# Point defects in crystals that contain copper: distance to the site's neighbours and change in volume per atom

Below are the distance to the site's neighbours and change in volume per atom of 13 point defects in crystals that contain copper. They come from r2SCAN calculations in VASP 6.6.1.

```
crystal     crystal structure                      defect  mean distance to neighbours (Å)  change in volume (%)
AlCuO2               P6_3/mmc                    12.5% Pb                             2.20                  8.15
Al5CuMo2               P4/mmm                      20% Hg                             2.85                  5.28
Cu3Sn                P6_3/mmc                    16.7% Pt                             2.75                  3.39
CuCSN                  P6_3mc  Se-doped, cell of 32 atoms                             1.71                  2.13
Mg2InCuS4               I-42m  Mn-doped, cell of 32 atoms                             2.40                  2.11
InCuSe2                 I-42d  Mn-doped, cell of 32 atoms                             2.54                  2.07
AlCu                     C2/m                      10% Zn                             2.62                  1.37
MgCuO2                 P2_1/m                     6.25% N                             2.10                  0.62
Cu2AuSn                  Amm2                    6.25% Li                             2.80                 -0.26
Ta2Cu3                 I4/mmm  Ni-doped, cell of 25 atoms                             2.65                 -0.36
Cu2SeBr                   R3m                    14.3% Cl                             2.40                 -1.01
SrCuSb               P6_3/mmc                    12.5% Lu                             3.30                 -2.90
CdCu2SnTe4              I-42m                       25% S                             2.42                 -8.15
```

The change in volume per atom does not follow the distance to the site's neighbours in any clear way here. The distance to the site's neighbours of Mn-doped Mg2InCuS4 (2.40 Å) is close to that of CdCu2SnTe4 with 25% S (2.42 Å). The change in volume per atom, however, is 2.11 % for Mn-doped Mg2InCuS4 and -8.15 % for CdCu2SnTe4 with 25% S. The distance to the site's neighbours is largest for SrCuSb with 12.5% Lu, at 3.30 Å, and smallest for Se-doped CuCSN, at 1.71 Å.